### Results on band gap and effective electron mass for crystals that contain oxygen

This report covers 13 crystals that contain oxygen. Their band gap and effective electron mass were obtained from PBEsol calculations carried out in SIESTA 5.4.2 and are given in the following table. The structures used here were relaxed beforehand with PBE.

| crystal | band gap (eV) | electron mass (mₑ) |
|---|---|---|
| Na2CrCoO4 (P-3m1) | 0.56 | 1.651 |
| SrCaHf2O6 (Pmm2) | 3.54 | 0.625 |
| LuYO3 (R3c) | 4.19 | 0.427 |
| LaAlO3 (R-3c) | 3.94 | 0.871 |
| LuGaO3 (I4/mcm) | 3.48 | 0.333 |
| Ba2ZrSnO6 (P4/mmm) | 2.67 | 0.383 |
| GaInSnO5 (P2/m) | 1.00 | 0.192 |
| ZrTi3O8 (P-4m2) | 2.02 | 0.640 |
| Sr2ZrSnO6 (Pmm2) | 2.08 | 0.301 |
| Al3In5O12 (P1) | 1.61 | 0.205 |
| Lu2MgO4 (I4/mmm) | 3.06 | 0.331 |
| AlGa3O6 (Cm) | 2.26 | 0.252 |
| ZnSnBi2O6 (Cm) | 1.65 | 0.526 |

The data do not show any evident connection between the effective electron mass and the band gap. The effective electron mass ranges from 0.192 mₑ for GaInSnO5 to 1.651 mₑ for Na2CrCoO4. It is generally the case that PBEsol gives band gaps smaller than those measured. It remains outside the scope of such calculations to show whether all these crystals can be made, and some are known only on paper.